Calculated band gap and bulk modulus of crystals with the cubic perovskite structure

The entries in the table are the band gap and bulk modulus of 10 crystals with the cubic perovskite structure, computed with HSE06 in the unnamed code. The column with the mean atomic mass is taken from the formula of each crystal rather than computed.

| crystal | mean atomic mass (u) | band gap (eV) | bulk modulus (GPa) |
|---|---|---|---|
| CsPbI3 | 144 | 1.94 | 16 |
| BaSnO3 | 61 | 2.61 | 160 |
| PbTiO3 | 61 | 2.72 | 197 |
| TlMnCl3 | 73 | 3.62 | 36 |
| RbMnF3 | 39 | 4.13 | 66 |
| CsCdF3 | 60 | 5.37 | 59 |
| TlCdF3 | 75 | 5.43 | 62 |
| KZnF3 | 32 | 6.28 | 77 |
| RbCaF3 | 37 | 8.57 | 51 |
| KMgF3 | 24 | 9.55 | 73 |

If the crystals are compared in pairs, the one with the higher mean atomic mass mostly has the smaller band gap. TlCdF3 and BaSnO3 show that the rule can fail. The mean atomic mass is higher for TlCdF3 (75 u) than for BaSnO3 (61 u), whereas the band gap is larger for TlCdF3 (5.43 eV) than for BaSnO3 (2.61 eV). The band gap ranges from 1.94 eV for CsPbI3 to 9.55 eV for KMgF3.